Values of band gap, mean nearest-neighbour distance and energy above the bulk are given for 10 sheets that contain tin. All were obtained from PBE+D3(BJ) calculations performed with VASP.

| crystal | form | band gap (eV) | mean nearest-neighbour distance (Å) | energy above the bulk (J/m²) |
|---|---|---|---|---|
| Pt2SnSe5S | 2 layers | 0.69 | 2.51 | 0.525 |
| VSn2Se5S | 2 layers | 0.00 | 2.50 | 0.408 |
| ZrSnN2Cl2 | 2 layers | 1.35 | 2.32 | 0.264 |
| GeSnS4 | 3 layers | 0.85 | 2.46 | 0.346 |
| ZnSnBr6 | 2 layers | 1.93 | 2.63 | 0.206 |
| Sn5SeS9 | single layer | 1.15 | 2.59 | 0.329 |
| ZnSnTe2 | 3 layers | 0.00 | 2.71 | 0.476 |
| SnPbO2 | 3 layers | 0.93 | 2.28 | 0.479 |
| GeSnSb4Te8 | 2 layers | 0.00 | 2.97 | 0.520 |
| HfSn3Se4S4 | single layer | 0.29 | 2.62 | 0.348 |

The energy above the bulk is highest for Pt2SnSe5S, at 0.525 J/m², and lowest for ZnSnBr6, at 0.206 J/m². Crystals with a higher energy above the bulk generally have a smaller band gap. Pt2SnSe5S and VSn2Se5S are one exception. Pt2SnSe5S has the higher energy above the bulk of the two, 0.525 J/m² compared with 0.408 J/m², while its band gap, 0.69 eV, is larger than that of VSn2Se5S, 0.00 eV. The energy above the bulk of ZnSnTe2 (0.476 J/m²) is close to that of SnPbO2 (0.479 J/m²). Their band gap, however, differs clearly, at 0.00 eV and 0.93 eV.